**Calculated lattice parameter a and bulk modulus for crystals with the rock-salt structure**

The table below lists the lattice parameter a and bulk modulus of 12 crystals with the rock-salt structure, all calculated with AM05 in Quantum ESPRESSO.

| crystal | a (Å) | bulk modulus (GPa) |
|---|---|---|
| ScN | 4.471 | 209 |
| CdO | 4.715 | 139 |
| ScS | 5.147 | 109 |
| SnTe | 6.300 | 45 |
| TaC | 4.437 | 347 |
| ScAs | 5.415 | 92 |
| VC | 4.112 | 331 |
| ZrN | 4.552 | 268 |
| TaN | 4.372 | 361 |
| HfN | 4.499 | 291 |
| ScSb | 5.803 | 72 |
| ScSe | 5.398 | 90 |

TaN comes out with the highest bulk modulus in the table, 361 GPa, while SnTe has the lowest, 45 GPa. Crystals with a larger lattice parameter a mostly have a lower bulk modulus. TaC and VC depart from this pattern. The lattice parameter a is larger for TaC (4.437 Å) than for VC (4.112 Å), yet the bulk modulus of TaC, at 347 GPa, is higher than the 331 GPa found for VC. Although ScN and TaC are very close in lattice parameter a, at 4.471 Å and 4.437 Å, their bulk moduli of 209 GPa and 347 GPa are far apart.